Density, volume per atom and formation energy, calculated with r2SCAN in VASP 6.6.1, for 16 crystals of space group Amm2. Values are below. Mean atomic mass was taken from the chemical formula. No calculation involved. Whether each of these crystals can be made is open. These calculations don't answer it, and some crystals exist only on paper.

```
crystal,density (g/cm³),mean atomic mass (u),volume per atom (Å³),formation energy (eV/atom)
Ta3VO10,5.48,53.8,16.302,-2.847
KScHf2O6,6.55,53.7,13.623,-3.448
Mg6AgSb,3.58,46.9,21.763,-0.086
Y2Mg3Cd5,5.57,81.3,24.226,-0.121
KScSn2O6,5.22,41.7,13.282,-2.197
Cu5IrWMo,12.53,98.7,13.086,0.249
PbP2H5CI3,3.66,55.6,25.247,-0.078
Na4SeS,2.64,33.8,21.264,-1.182
Ta5NbC3N3,12.61,89.6,11.806,-0.855
Ga3AlAs4,4.88,67.0,22.777,-0.495
ScGe2BiO6,5.71,49.5,14.408,-1.627
In2Cu3Sb,8.00,90.3,18.759,0.149
Zr2TiNbN2,6.69,58.5,14.520,-1.323
HfTaNb4N6,10.46,67.9,10.783,-1.429
ZrTi2WN2,8.42,66.5,13.111,-1.112
PtWGe,15.94,150.5,15.679,0.110
```

Volume per atom and density tend to move in opposite directions here. There are exceptions. Compare In2Cu3Sb and KScSn2O6. In2Cu3Sb has the larger volume per atom, 18.759 Å³ against 13.282 Å³. But its density is higher, 8.00 g/cm³ against 5.22 g/cm³. Why is In2Cu3Sb denser than KScSn2O6, with more volume per atom? Mean atomic mass is 90.3 u for In2Cu3Sb and 41.7 u for KScSn2O6. Density is mean atomic mass divided by volume per atom. The heavier atoms of In2Cu3Sb outweigh the extra volume.